### Elastic constant C11, shear modulus, transverse speed of sound and elastic constant C12 for a set of crystals of space group Fm-3m

The table below lists the elastic constant C11, shear modulus, transverse speed of sound and elastic constant C12 of 16 crystals of space group Fm-3m. All values were calculated with MACE-MPA-0 in MACE.

| crystal | C11 (GPa) | shear modulus (GPa) | transverse speed of sound (km/s) | C12 (GPa) |
|---|---|---|---|---|
| MnFeNi6 | 307 | 104.2 | 3.50 | 162.5 |
| Mn8CN | 326 | 100.6 | 3.72 | 54.7 |
| Ba2ZrTiO6 | 269 | 88.9 | 3.86 | 97.1 |
| K2NbBiO6 | 275 | 84.8 | 3.93 | 45.9 |
| Sr2OsGeO6 | 257 | 77.8 | 3.28 | 108.2 |
| Ba2TiPbO6 | 227 | 72.6 | 3.20 | 83.0 |
| Zr6AlSnC2 | 213 | 65.3 | 3.20 | 88.5 |
| Sc6Ga2O | 124 | 47.3 | 3.36 | 54.6 |
| Ba2TlRuO6 | 178 | 47.2 | 2.53 | 75.6 |
| Sc6In2O | 114 | 46.8 | 3.17 | 51.8 |
| Sc6Al2O | 111 | 44.9 | 3.72 | 51.8 |
| Mg2Sc6O | 86 | 31.4 | 3.28 | 63.2 |
| Mg7Nb | 59 | 21.9 | 2.93 | 43.7 |
| Li6MnCl8 | 54 | 19.1 | 2.93 | 24.5 |
| Li6CdCl8 | 50 | 17.9 | 2.65 | 23.1 |
| AcLa7 | 36 | 16.5 | 1.59 | 16.2 |

The transverse speed of sound ranges from 1.59 km/s for AcLa7 to 3.93 km/s for K2NbBiO6. Crystals with a higher transverse speed of sound tend to have a higher shear modulus as well.

Sc6Al2O and Ba2TiPbO6 run against this tendency. Sc6Al2O has the higher transverse speed of sound (3.72 km/s against 3.20 km/s), yet its shear modulus is lower (44.9 GPa against 72.6 GPa). K2NbBiO6 and MnFeNi6 form a second exception. K2NbBiO6 has the higher transverse speed of sound of the two, at 3.93 km/s against 3.50 km/s. Its shear modulus, however, is lower than that of MnFeNi6, at 84.8 GPa against 104.2 GPa. The series Sc6Al2O 3.72 km/s, Sc6Ga2O 3.36 km/s, Sc6In2O 3.17 km/s shows the transverse speed of sound decreasing steadily as one element moves down its group.